## Computed band gap and volume per atom in crystals that contain nitrogen

The band gap and volume per atom shown below were computed for 9 crystals that contain nitrogen using GFN1-xTB in tblite 0.8.0. Note that the mean atomic mass is determined by the composition, not by the calculations.

| crystal | structure | band gap (eV) | volume per atom (Å³) | mean atomic mass (u) |
|---|---|---|---|---|
| AlB5P3N3 | P3m1 | 0.000 | 9.761 | 18.00 |
| B5SbN6 | P3m1 | 0.000 | 7.403 | 21.65 |
| AlB5As2N4 | P3m1 | 0.000 | 10.966 | 23.91 |
| B4AsPN2 | P1 | 0.000 | 10.210 | 22.14 |
| ScB3N4 | Pm | 0.457 | 7.725 | 16.68 |
| GaB3P2N2 | R3m | 0.620 | 10.683 | 24.01 |
| ZrSi2N4 | Imma | 0.640 | 10.092 | 29.06 |
| TiSi4GeN8 | Pm | 1.242 | 11.546 | 24.64 |
| B2PN | Pmc2_1 | 2.650 | 8.795 | 16.65 |

- On the whole, the mean atomic mass is higher where the volume per atom is larger, although the trend is not strict.
- An example of an exception is provided by AlB5As2N4 and ZrSi2N4. The volume per atom is larger for AlB5As2N4 (10.966 Å³) than for ZrSi2N4 (10.092 Å³), but the mean atomic mass is lower for AlB5As2N4, at 23.91 u against 29.06 u.
- With volumes per atom of 10.210 Å³ and 10.092 Å³, B4AsPN2 and ZrSi2N4 are almost alike in this respect, but their mean atomic masses, 22.14 u and 29.06 u, are clearly apart.